The table below lists the distance to the site's neighbours and change in volume per atom of 17 point defects in crystals that contain gallium, all calculated with SevenNet-0 in SevenNet.

| crystal | crystal structure | defect | mean distance to neighbours (Å) | change in volume (%) |
|---|---|---|---|---|
| GaIn4Te5 | R-3m | 6.67% Br | 3.2447 | 0.954 |
| AlGa2N3 | Cm | 16.7% S | 2.3007 | 11.495 |
| Al5GaN6 | P31m | 5.56% C | 1.9434 | 0.736 |
| Ga2In4As3P3 | P3m1 | O-doped, cell of 36 atoms | 2.2529 | −1.746 |
| Ga3AlAs4 | P-4m2 | Fe-doped, +1% biaxial strain in the (001) plane, cell of 32 atoms | 2.3074 | −1.563 |
| Al4Ga4P3N5 | Pm | 10% C | 2.0000 | 0.156 |
| AlGa2As3 | Imm2 | 16.7% Si | 2.4506 | −0.152 |
| ScAl2GaN4 | Pm | 6.25% O, +1.6% biaxial strain in the (001) plane | 2.0545 | 0.267 |
| AlGaAsN | P3m1 | 12.5% Mg | 2.1801 | 0.848 |
| GaIn6P7 | R3m | 5.56% Ge | 2.4272 | −0.909 |
| Ga2Cu | P4/mmm | 6.25% Al | 2.6918 | −0.011 |
| AlGaO3 | C2/m | 16.7% Cl | 2.8413 | 64.628 |
| Li2GaAu | F-43m | Cd-doped, cell of 32 atoms | 2.7978 | 1.612 |
| Ga2In5Sb7 | R3m | 4.76% Te | 2.9576 | 0.461 |
| GaAlN2 | Pmc2_1 | Mg-doped, cell of 32 atoms | 2.0465 | 1.630 |
| Ga3As2P | I-4m2 | Si-doped, cell of 30 atoms | 2.4297 | −0.170 |
| Y2Al2GaInN6 | P1 | 16.7% Ti | 1.9659 | −2.261 |

We could not find any clear connection between the distance to the site's neighbours and the change in volume per atom in these crystals. If we separate out the 7 crystals that contain nitrogen, their mean distance to the site's neighbours is 2.0702 Å, against 2.6401 Å for the remainder of the table.